### Calculated minimum optical phonon frequency and band gap of crystals of space group C2/m that contain sulfur

Calculated values (PBEsol, the unnamed code) of the minimum optical phonon frequency and band gap for 14 crystals of space group C2/m that contain sulfur follow. No calculation lies behind the mean atomic mass. The formula fixes it.

```
crystal     min. optical phonon at Γ (cm⁻¹)  band gap (eV)  mean atomic mass (u)
Sc2S3                                    80           0.97                 37.22
Mg5CdS6                                 100           1.98                 35.52
GaInS3                                  -86           0.27                 56.14
Mg5SeS4                                 108           2.35                 32.87
CsAg3S2                                  37           0.38                 86.77
CsCu3S2                                  29           0.64                 64.61
Pb5SeS4                                  42           0.19                124.32
TiMo2SnS8                               -48           0.00                 51.25
Sr2Sb2S3O2                               30           0.97                 60.77
Ti2FeSe2S2                              126           0.00                 53.38
Y2Si2S7                                -157           1.32                 41.67
Ca5SeS4                                 103           2.02                 40.76
Mg6Se5S                                 104           1.87                 47.73
In2S3                                   -71           0.42                 65.16
```

Mean band gap: 2.07 eV for the 3 crystals that contain magnesium, 0.65 eV for the rest. On the whole, as mean atomic mass rises, band gap falls, with some departures. An exception: In2S3, with mean atomic mass 65.16 u, has a band gap of 0.42 eV, while TiMo2SnS8, with mean atomic mass 51.25 u, has 0.00 eV. So In2S3 has the higher mean atomic mass, but its band gap is larger. Remark: PBEsol usually underestimates band gaps compared with measurement. Negative entries in the phonon table denote imaginary frequencies. An imaginary frequency shows that the structure is not stable in this form.